Calculated density of states near the Fermi level and defect formation energy of carbon vacancies

This table covers 8 carbon vacancies. For each crystal it gives the density of states near the Fermi level and defect formation energy. The values come from calculations with PBE, run in VASP.

| crystal | crystal structure | defect | DOS within 0.4 eV of the Fermi level (states/eV per atom) | defect formation energy (eV) |
|---|---|---|---|---|
| Hf2InC | P6_3/mmc | C vacancy, cell of 31 atoms | 0.348 | 3.4 |
| TaWC | P3m1 | C vacancy, cell of 26 atoms | 0.447 | 2.0 |
| Si4Ge2SnC3 | Cm | C vacancy (site 1 of 3), cell of 29 atoms | 0.199 | 1.5 |
| TaSiC2 | P3m1 | C vacancy (site 6 of 6), cell of 35 atoms | 0.342 | 1.1 |
| Ti3CN2 | P-3m1 | C vacancy, cell of 23 atoms | 0.396 | 1.0 |
| Zr4WC5 | R-3m | C vacancy (site 2 of 3), cell of 29 atoms | 0.291 | 1.0 |
| W2C | P-31m | C vacancy (site 2 of 2), cell of 26 atoms | 0.510 | 0.1 |
| Si2Ge3C | P3m1 | C vacancy, cell of 23 atoms | 0.188 | -1.7 |

In this table, the defect formation energy and the density of states near the Fermi level show no clear relation. Among these crystals, the density of states near the Fermi level is highest for the C vacancy in W2C (0.510 states/eV per atom). It is lowest for the C vacancy in Si2Ge3C (0.188 states/eV per atom).

All defects here carry no charge. The energies refer to exchanging atoms with the pure elements.